# Crystals of the Cu3Au type: calculated lattice parameter a and electron–phonon coupling constant

I calculated lattice parameter a and electron–phonon coupling constant for 10 crystals of the Cu3Au type with PBEsol, using the unnamed plane-wave code. The results are collected in the table below. The mean atomic mass is given by the formula and was not part of the calculations.

| crystal | a (Å) | electron–phonon coupling λ | mean atomic mass (u) |
|---|---|---|---|
| Cu3Pd | 3.6538 | 0.11 | 74.3 |
| HfAl3 | 4.0532 | 0.36 | 64.9 |
| ScPd3 | 3.9430 | 0.25 | 91.1 |
| MgPd3 | 3.9062 | 0.28 | 85.9 |
| Ag3Pd | 4.0043 | 0.10 | 107.5 |
| ZrIr3 | 3.9327 | 0.39 | 167.0 |
| HfIr3 | 3.9235 | 0.38 | 188.8 |
| Ag3Sn | 4.1765 | 0.37 | 110.6 |
| TaRu3 | 3.8545 | 0.70 | 121.0 |
| TiIr3 | 3.8331 | 0.39 | 156.1 |

I find the largest electron–phonon coupling constant for TaRu3 (0.70) and the smallest for Ag3Pd (0.10). Crystals with a higher mean atomic mass mostly have a larger electron–phonon coupling constant as well.

An exception is Ag3Pd: its mean atomic mass (107.5 u) is higher than that of HfAl3 (64.9 u), yet its electron–phonon coupling constant (0.10) is smaller than that of HfAl3 (0.36). Averaged over the 4 crystals that contain palladium, the electron–phonon coupling constant is 0.18, against 0.43 for the remaining ones.